Calculations with LDA in CP2K gave the transverse speed of sound and mean nearest-neighbour distance of 12 crystals that contain antimony, which are listed in the table. Some of the crystals listed here exist only on paper. The calculations did not establish whether each of them can be made.

| crystal | transverse speed of sound (km/s) | mean nearest-neighbour distance (Å) |
|---|---|---|
| Ca2InSb (Amm2) | 2.28 | 3.052 |
| ZnSnSb2 (I-42d) | 2.13 | 2.650 |
| AlGaIn2Sb4 (Pmm2) | 2.22 | 2.682 |
| Rb2Ca2SbAs (P4mm) | 1.80 | 3.147 |
| B4Sb3As (P-43m) | 4.05 | 2.154 |
| Al2Ga2SbAs3 (Cmm2) | 2.93 | 2.471 |
| YSb (rock salt) | 2.55 | 3.028 |
| InSb (Cmcm) | 1.39 | 2.963 |
| Al3Ga3Sb2As3P (P31m) | 2.96 | 2.430 |
| Al2SbAs (P-4m2) | 2.99 | 2.512 |
| In3SbP2 (P3m1) | 2.28 | 2.570 |
| GaSb (wurtzite) | 2.44 | 2.619 |

In most pairs of crystals, the one with the larger mean nearest-neighbour distance had the lower transverse speed of sound. YSb and ZnSnSb2 did not fit this. The mean nearest-neighbour distance of YSb was larger (3.028 Å against 2.650 Å), but its transverse speed of sound, 2.55 km/s, was higher than the 2.13 km/s of ZnSnSb2. Of all entries, B4Sb3As had the highest transverse speed of sound, at 4.05 km/s, and InSb the lowest, at 1.39 km/s.